Using VASP with PBEsol, the effective electron mass and formation energy were calculated for 10 crystals that contain zinc, and the table below gives the values.

| crystal | structure | electron mass (mₑ) | formation energy (eV/atom) |
|---|---|---|---|
| MgZn4Se2S3 | R3m | 0.154 | -0.857 |
| ZnCdSi2O6 | C2/c | 0.378 | -2.244 |
| MgZn5TeSe3S2 | Pm | 0.120 | -0.717 |
| ZnSiO3 | Cm | 0.303 | -2.077 |
| MgZnCo4O8 | F-43m | 0.788 | -1.479 |
| MgZn3O4 | I-42m | 0.205 | -1.789 |
| ZnSi2O5 | Cmcm | 0.382 | -2.347 |
| Zn4TeS3 | Cm | 0.153 | -0.652 |
| ZnAg2SiTe4 | I-4 | 0.069 | -0.132 |
| Zn2SiGeN4 | Pc | 0.257 | -0.634 |

MgZnCo4O8 has the largest effective electron mass in the table, 0.788 mₑ, and ZnAg2SiTe4 the smallest effective electron mass, 0.069 mₑ. On the whole, a higher formation energy goes with a smaller effective electron mass in this table. MgZnCo4O8 and ZnCdSi2O6 run against this tendency: the formation energy of MgZnCo4O8 is higher (-1.479 eV/atom against -2.244 eV/atom), yet its effective electron mass is larger (0.788 mₑ against 0.378 mₑ).